Calculated electron affinity, minimum direct gap and ionisation energy for sheets that contain selenium

For 7 sheets that contain selenium I calculated the electron affinity, minimum direct gap and ionisation energy with PBEsol+D3(BJ), using PySCF 2.15.1, and collected the results in the table below. The crystal structures were relaxed beforehand with PBE+D3(BJ), not with the method used for these values.

```
crystal,form,electron affinity (eV),minimum direct gap (eV),ionisation energy (eV)
InSe,single layer,4.4,1.623,5.99
Al2SeS,single layer,4.1,2.586,5.98
Bi2Se3,single layer,5.1,1.277,5.92
In2SeS,2 layers,4.7,1.134,5.83
GeSnSe2S2,2 layers,5.6,0.386,5.76
GaSe,"turned 180°, Se over Ga",4.0,1.438,5.43
BiSb3Te4Se2,2 layers,4.5,0.458,4.89
```

As a rough rule, crystals with a larger electron affinity here tend to have a smaller minimum direct gap, though not in every case. Compare Bi2Se3 with BiSb3Te4Se2. Although Bi2Se3 has the larger electron affinity, 5.1 eV against 4.5 eV, its minimum direct gap of 1.277 eV is larger than that of BiSb3Te4Se2, 0.458 eV. In this set, Al2SeS has the largest minimum direct gap, 2.586 eV, and GeSnSe2S2 the smallest, 0.386 eV.